Each of the 16 crystals that contain oxygen in the table was calculated with MACE-MPA-0 in MACE 0.3.16, and the columns give the resulting longitudinal speed of sound, density and elastic constant C13.

```
crystal             longitudinal speed of sound (km/s)  density (g/cm³)  C13 (GPa)
NaInO (P4/mmm)                                     4.7            5.087      22.75
TiCdSO2 (P4/mmm)                                   6.2            5.015      29.60
Ti2SnPbO6 (P4mm)                                   4.5            5.902      34.87
CuPbO2 (P4/mmm)                                    4.2            8.845      62.86
Ba3Nb2PbO9 (P-3m1)                                 4.9            6.281      65.05
MgCd4O5 (R3m)                                      4.6            5.730      73.62
Zr3Hf2Pb5O15 (R3m)                                 4.8            8.407      76.20
GePbB2O6 (R-3)                                     5.7            5.807      83.24
ZrCdO3 (R-3)                                       5.5            6.020      84.49
ScGaIn2O6 (R3)                                     6.5            6.083     102.73
TaAlPb2O6 (P4/mmm)                                 5.6            9.387     115.58
ScCrO3 (R32)                                       8.5            4.320     135.04
LaLuAl2O6 (P-3m1)                                  6.1            6.173     136.31
TaVO4 (P-42_1m)                                    6.7            7.101     140.51
NaLaRu2O6 (P4/mmm)                                 6.2            6.112     141.20
Nb2BO (R-3m)                                       6.8            7.489     177.00
```

Crystals with a higher elastic constant C13 mostly have a higher longitudinal speed of sound as well, though not without exception. Compare Zr3Hf2Pb5O15 and TiCdSO2: the elastic constant C13 is 76.20 GPa for Zr3Hf2Pb5O15 and 29.60 GPa for TiCdSO2, yet the longitudinal speed of sound of Zr3Hf2Pb5O15, 4.8 km/s, is lower than that of TiCdSO2, 6.2 km/s.